## Table of change in volume per atom and substitution energy for phosphorus-doped crystals

Scope: 13 phosphorus-doped crystals. Quantities: change in volume per atom and substitution energy. Method: PET-OMAD-S, run in UPET.

| crystal | crystal structure | defect | change in volume (%) | substitution energy (eV) |
|---|---|---|---|---|
| Ge4Sn | R3m | P-doped, cell of 30 atoms | -1.956 | 0.1 |
| Hf2SiAs3 | P-4m2 | P-doped, cell of 24 atoms | -1.016 | -0.4 |
| GaIn2As3 | P3m1 | P-doped, cell of 36 atoms | -0.637 | -0.1 |
| Hg4Te3S | I-42m | P-doped, cell of 32 atoms | -0.438 | 0.9 |
| Si3Ge5Sn2 | R3m | P-doped, cell of 30 atoms | -0.429 | 0.4 |
| Rh3Sn2S2 | R-3m | P-doped, cell of 28 atoms | -0.304 | 0.2 |
| Si3Ge | Pmm2 | P-doped, +1% biaxial strain in the (100) plane, cell of 32 atoms | -0.274 | 0.2 |
| Si2Ge5Sn | P3m1 | P-doped, cell of 32 atoms | -0.063 | 0.3 |
| Si5Ge7 | R3 | P-doped, cell of 24 atoms | -0.054 | 0.3 |
| Mg2Ag2CO | R3m | P-doped, −0.8% biaxial strain in the (0001) plane, cell of 24 atoms | 2.246 | -2.3 |
| Al3InC3 | P-6m2 | P-doped, cell of 28 atoms | 3.357 | -1.8 |
| Si2GeC | P6_3mc | P-doped, cell of 32 atoms | 4.410 | -0.6 |
| ZrTiVN3 | P3m1 | P-doped, cell of 24 atoms | 4.957 | 2.4 |

The extremes of substitution energy are 2.4 eV for P-doped ZrTiVN3 and -2.3 eV for P-doped Mg2Ag2CO. In this table, the substitution energy and the change in volume per atom show no clear relation. For the 3 crystals that contain carbon, the mean substitution energy is -1.6 eV, compared with 0.4 eV for the others.

Defect energies are for neutral defects, with atoms exchanged with the pure elements.